**Computed band gaps for a set of crystals of space group C2/m that contain bismuth**

The table below gives the band gaps of 10 crystals of space group C2/m that contain bismuth, as calculated with r2SCAN in VASP 6.6.1. These calculations start from structures that had been relaxed with PBE. It should be understood that the mean atomic mass follows from the formula and is not a calculated result.

```
crystal     band gap (eV)  mean atomic mass (u)
Ti3Bi4O12            2.16                    62
CdBiS2Br             2.09                    93
NaBiO2               1.89                    66
K4AgAuBi2            1.16                   110
ScBiN2               0.61                    70
Bi4AsBrO4            0.40                   105
PdBi2                0.00                   175
Pb2BiSbS6            0.00                    94
GeBiSbTe4            0.00                   131
Pd3BiSbSe2           0.00                   115
```

In general, a larger band gap is accompanied by a lower mean atomic mass, though the relation is not strict. Compare K4AgAuBi2 and Pb2BiSbS6: the band gap is larger for K4AgAuBi2 (1.16 eV against 0.00 eV), whereas the mean atomic mass of K4AgAuBi2 is higher (110 u against 94 u). This does not follow the tendency.